## Mean nearest-neighbour distance, entropy at 298 K, effective electron mass and density for a set of crystals that contain silicon

The table covers 10 crystals that contain silicon. Each row gives mean nearest-neighbour distance, entropy at 298 K, effective electron mass and density as calculated with PBEsol, using Quantum ESPRESSO 7.5.

| crystal | structure | mean nearest-neighbour distance (Å) | entropy at 298 K (J/(K·mol of atoms)) | electron mass (mₑ) | density (g/cm³) |
|---|---|---|---|---|---|
| Si5Sn3 | P-43m | 2.4675 | 28.4 | 0.17 | 4.12 |
| Ba3Al3SiGe2H3 | R3 | 2.1454 | 26.1 | 0.24 | 4.50 |
| BaSr2Al3Si3H3 | R3 | 2.1223 | 22.7 | 0.26 | 3.49 |
| Si2GeSnO8 | Cmmm | 1.8246 | 12.6 | 0.30 | 5.60 |
| Si3GeO8 | Immm | 1.7792 | 9.8 | 0.42 | 4.78 |
| SiS2 | P3_221 | 2.1435 | 25.9 | 0.52 | 2.43 |
| SiO2 | I-42d | 1.6165 | 14.2 | 0.55 | 2.20 |
| HfNiSi | half-Heusler | 2.4847 | 26.6 | 0.62 | 9.33 |
| YScSi2O7 | C2 | 1.7286 | 15.9 | 1.83 | 3.77 |
| ZrSiO4 | I4_1/a | 1.7385 | 13.2 | 3.46 | 5.19 |

The entropy at 298 K is highest for Si5Sn3, at 28.4 J/(K·mol of atoms), and lowest for Si3GeO8, at 9.8 J/(K·mol of atoms). Crystals with a higher entropy at 298 K mostly have a larger mean nearest-neighbour distance as well, though not without exception. Against this tendency, SiO2 has a higher entropy at 298 K than Si3GeO8 (14.2 J/(K·mol of atoms) against 9.8 J/(K·mol of atoms)) and yet a smaller mean nearest-neighbour distance (1.6165 Å against 1.7792 Å). The calculations do not tell us whether every one of these crystals can be made, and some are known only on paper.